Calculated formation energies for crystals of space group Pm that contain silicon

For 9 crystals of space group Pm that contain silicon we calculated formation energies with PBEsol, using Quantum ESPRESSO, and collected the results in the table. Mean atomic masses are listed for reference. They follow from the formula alone. Calculations of this kind do not show whether all of these crystals can be made, and some of them exist only on paper.

| crystal | mean atomic mass (u) | formation energy (eV/atom) |
|---|---|---|
| ZnAl6SiN8 | 22.96 | -1.32 |
| CoPtIr2Si4 | 93.85 | -0.71 |
| CoNi5Pd2Si8 | 49.37 | -0.58 |
| NiPdPt2Si2Ge2 | 94.59 | -0.56 |
| NiPd2PtSi2Ge2 | 83.51 | -0.54 |
| PtIrSi | 138.46 | -0.50 |
| Co3Ni5Si3Ge | 52.26 | -0.49 |
| Ti2NiWSi4 | 56.33 | -0.47 |
| V2W2Si5Ge3 | 68.99 | -0.33 |

Knowing the mean atomic mass of a crystal in this table tells little about its formation energy.